Calculated values of the maximum zone-centre phonon frequency without LO shift, lattice parameter c and minimum direct gap are given below for 7 crystals of space group I-42d that contain arsenic. They were obtained with HSE06, using the unnamed plane-wave code. The mean atomic mass is included for comparison. It is obtained from the formula rather than from the calculations.

| crystal | max. phonon at Γ, no LO shift (cm⁻¹) | c (Å) | mean atomic mass (u) | minimum direct gap (eV) |
|---|---|---|---|---|
| CaSiAs2 | 423.1 | 8.3289 | 54.50 | 2.093 |
| MgSiAs2 | 401.8 | 10.6896 | 50.56 | 1.815 |
| MgGeAs2 | 294.6 | 11.1095 | 61.69 | 1.497 |
| CdSiAs2 | 395.2 | 10.9589 | 72.58 | 1.424 |
| ZnGeAs2 | 278.6 | 11.2158 | 71.96 | 0.974 |
| ZnSnAs2 | 235.8 | 11.7881 | 83.48 | 0.665 |
| SiPbAs2 | 410.2 | 8.3071 | 96.28 | 0.473 |

A tendency is seen for the maximum zone-centre phonon frequency without LO shift to decrease as the lattice parameter c increases: crystals with a larger lattice parameter c mostly show a lower maximum zone-centre phonon frequency without LO shift. An exception is provided by CaSiAs2 and SiPbAs2. The lattice parameter c is larger for CaSiAs2, at 8.3289 Å compared with 8.3071 Å, yet the maximum zone-centre phonon frequency without LO shift of CaSiAs2 is higher, at 423.1 cm⁻¹ compared with 410.2 cm⁻¹. Averaged over the 4 crystals that contain silicon, the lattice parameter c amounts to 9.5711 Å. For the rest of the table the corresponding mean is 11.3711 Å.